### Values of distance to the site's neighbours and change in volume per atom across point defects in crystals that contain tungsten

What follows are 11 point defects in crystals that contain tungsten with their distance to the site's neighbours and change in volume per atom. Every value comes from our own r2SCAN calculations in the unnamed code.

```
crystal	crystal structure	defect	mean distance to neighbours (Å)	change in volume (%)
VW2N3	Amm2	25% Sn	2.244	4.36
Ni4W	I4/m	Au-doped, cell of 30 atoms	2.608	2.13
Hf2WMoO10	Cm	10% N	2.093	3.17
WB2	P6_3/mmc	Ga-doped, cell of 48 atoms	1.914	2.65
WSi4C5	R3m	P-doped, cell of 40 atoms	1.828	-0.69
W4MoN5	Amm2	12.5% Zr	2.232	1.68
W3Mo2N5	Cm	16.7% Ta	2.181	0.62
WMoO6	P4/mmm	V-doped, cell of 32 atoms	1.870	-1.06
TiW7	P2/m	V-doped, cell of 32 atoms	2.717	-0.46
WB	I4_1/amd	5% Ta	2.366	0.37
WMoC	P2_12_12	12.5% P	2.309	3.62
```

Plotting the distance to the site's neighbours against the change in volume per atom for this set gives no clear pattern. The largest distance to the site's neighbours belongs to V-doped TiW7, with 2.717 Å, and the smallest distance to the site's neighbours to P-doped WSi4C5, with 1.828 Å.